Calculations with PET-MAD-S 1.6 in UPET gave elastic constant C33, minimum optical phonon frequency and bulk modulus for 12 crystals that contain carbon, as tabulated below.

```json
[
  {"crystal": "NaIn2TlC2 (P-6m2)", "C33 (GPa)": 46.4, "min. optical phonon at Γ (cm⁻¹)": 31, "bulk modulus (GPa)": 46.13},
  {"crystal": "Al5PC3 (P6_3mc)", "C33 (GPa)": 327.1, "min. optical phonon at Γ (cm⁻¹)": 55, "bulk modulus (GPa)": 129.96},
  {"crystal": "Zr4HgGeC2 (P-6m2)", "C33 (GPa)": 188.6, "min. optical phonon at Γ (cm⁻¹)": 59, "bulk modulus (GPa)": 115.44},
  {"crystal": "Si2Ge2SnC (P3m1)", "C33 (GPa)": 190.0, "min. optical phonon at Γ (cm⁻¹)": 71, "bulk modulus (GPa)": 86.47},
  {"crystal": "Ti4MoC2N3 (R3m)", "C33 (GPa)": 417.9, "min. optical phonon at Γ (cm⁻¹)": 82, "bulk modulus (GPa)": 257.95},
  {"crystal": "TiAlMoC (P-3m1)", "C33 (GPa)": 269.8, "min. optical phonon at Γ (cm⁻¹)": 93, "bulk modulus (GPa)": 148.05},
  {"crystal": "Ta2C (CdI2 type)", "C33 (GPa)": 461.5, "min. optical phonon at Γ (cm⁻¹)": 109, "bulk modulus (GPa)": 246.78},
  {"crystal": "TiSi4C5 (R3m)", "C33 (GPa)": 463.7, "min. optical phonon at Γ (cm⁻¹)": 122, "bulk modulus (GPa)": 197.25},
  {"crystal": "Si4GeC5 (R3m)", "C33 (GPa)": 499.7, "min. optical phonon at Γ (cm⁻¹)": 134, "bulk modulus (GPa)": 202.09},
  {"crystal": "ZrTi2WC4 (I-4m2)", "C33 (GPa)": 564.3, "min. optical phonon at Γ (cm⁻¹)": 143, "bulk modulus (GPa)": 247.26},
  {"crystal": "TaV2CN2 (P3m1)", "C33 (GPa)": 759.8, "min. optical phonon at Γ (cm⁻¹)": 158, "bulk modulus (GPa)": 290.59},
  {"crystal": "TiVC (R3m)", "C33 (GPa)": 273.6, "min. optical phonon at Γ (cm⁻¹)": 257, "bulk modulus (GPa)": 164.66}
]
```

At the top of the bulk modulus range is TaV2CN2 with 290.59 GPa. At the bottom is NaIn2TlC2 with 46.13 GPa. The table shows a tendency for elastic constant C33 to be higher where bulk modulus is higher. An exception: Ti4MoC2N3 has a bulk modulus of 257.95 GPa against 202.09 GPa for Si4GeC5, so the higher value, but an elastic constant C33 of 417.9 GPa against 499.7 GPa, which is lower. Not every crystal here is known to be makeable, since calculations of this kind do not show that. Some exist only on paper.